Below are the density of states near the Fermi level and mean nearest-neighbour distance of 9 crystals of space group P6/mmm. They were calculated with PBEsol. The program was Quantum ESPRESSO 7.5.

```
crystal	DOS within 0.2 eV of the Fermi level (states/eV per atom)	mean nearest-neighbour distance (Å)
CsC8	0.22	1.635
ScBe5	0.26	2.252
ScCo5	1.42	2.418
CoSb	0.78	2.559
TiGa2	0.88	2.591
YZn5	0.32	2.624
CoPb	0.77	2.652
LaZn5	0.38	2.685
PdSn	0.56	2.751
```

In this table, the density of states near the Fermi level and the mean nearest-neighbour distance show no clear relation.